**Point defects in crystals that contain germanium compared by defect formation energy and maximum shift of a host atom**

The table below lists the defect formation energy and maximum shift of a host atom of 8 point defects in crystals that contain germanium, all calculated with LDA in CP2K.

\begin{tabular}{lrrrr}
\hline
crystal & crystal structure & defect & defect formation energy (eV) & max. shift of a host atom (Å) \\
\hline
SiGe3Sn2 & P3m1 & Sn interstitial, cell of 25 atoms & 2.9 & 1.614 \\
Ge2Sn3C & P3m1 & Sn vacancy (next to 1 C), cell of 23 atoms & 2.1 & 0.650 \\
GeSb2Te2Se2 & R3m & Ge-on-Se antisite (next to 3 Sb), cell of 28 atoms & 0.7 & 0.291 \\
TiGe2SnO8 & Cmmm & Sn-on-Ge antisite, cell of 24 atoms & 0.6 & 0.143 \\
SiGe5N8 & I-4 & H interstitial, cell of 29 atoms & 1.8 & 0.120 \\
SiGe2SnO8 & P2 & Si-on-Ge antisite (site 1 of 2), cell of 24 atoms & -2.9 & 0.079 \\
Ge2SnSe2S & P3m1 & Se-on-S antisite, cell of 24 atoms & 0.3 & 0.066 \\
Si2Ge & C2/m & Ge-on-Si antisite (next to 2 Ge and 2 Si), −3\% biaxial strain in the (001) plane, cell of 36 atoms & 0.1 & 0.034 \\
\hline
\end{tabular}

Of the crystals listed, the Sn interstitial in SiGe3Sn2 has the largest maximum shift of a host atom (1.614 Å) and the Ge-on-Si antisite in Si2Ge the smallest (0.034 Å). The defect formation energy and the maximum shift of a host atom tend to rise together: a higher defect formation energy mostly goes with a larger maximum shift of a host atom. Compare the H interstitial in SiGe5N8 with the Ge-on-Se antisite in GeSb2Te2Se2. The defect formation energy is 1.8 eV for the H interstitial in SiGe5N8 and 0.7 eV for the Ge-on-Se antisite in GeSb2Te2Se2, so the H interstitial in SiGe5N8 has the higher defect formation energy, but its maximum shift of a host atom is smaller: 0.120 Å against 0.291 Å.

The energies below are for neutral defects, where atoms are exchanged with the pure elements.